Set: 21 crystals that contain rhenium. Quantities: formation energies. Source: PBE+D3(BJ) calculations in GPAW 26.7.0. Mean atomic mass comes from the formula, not from the calculations.

```
crystal	mean atomic mass (u)	formation energy (eV/atom)
ReW2MoSe8 (P3m1)	106.8	-0.473
Re3Se4Cl (P-1)	113.7	-0.461
ReMoTe2S2 (P3m1)	100.2	-0.361
NbV2ReS8 (P3m1)	53.1	-0.899
Hf2ReWSe8 (Pmm2)	113.2	-0.750
TiReSe4 (P2_1/m)	91.7	-0.687
Nb2ReMoS8 (Pmm2)	60.4	-1.065
Re4Se3S5 (Cm)	95.2	-0.386
ReWTe2S2 (P3m1)	114.9	-0.289
ReMo3S8 (Pm)	60.9	-0.870
Ti2ReMoS8 (Pmm2)	52.9	-1.052
Re4Se3S5 (Pm)	95.2	-0.380
ReW2SnS8 (P3m1)	77.4	-0.572
TaRe3Te2S6 (P-6m2)	98.9	-0.446
VReTe3S (P3m1)	108.7	-0.242
HfReSe4 (P2/m)	113.4	-0.662
ReW3Te2Se6 (Pmm2)	122.2	-0.314
ReMoSe2S2 (P2_1/m)	84.0	-0.571
NbReW2Se8 (P3m1)	106.5	-0.520
TaReW2S8 (Pmm2)	82.6	-0.898
ZrReSe4 (P-6m2)	98.9	-0.633
```

Top of the range in formation energy: VReTe3S, −0.242 eV/atom. Bottom: Nb2ReMoS8, −1.065 eV/atom. A higher mean atomic mass usually goes with a higher formation energy in this table. The trend fails for HfReSe4 against Re4Se3S5 (Pm). Mean atomic mass: 113.4 u and 95.2 u. Formation energy: −0.662 eV/atom and −0.380 eV/atom. The formation energy of HfReSe4 is lower despite the higher mean atomic mass. Hf2ReWSe8 and ReWTe2S2 have nearly the same mean atomic mass, 113.2 u and 114.9 u. Their formation energy differs clearly: −0.750 eV/atom against −0.289 eV/atom. The 5 crystals that contain tellurium have a mean formation energy of −0.330 eV/atom. The rest average −0.680 eV/atom.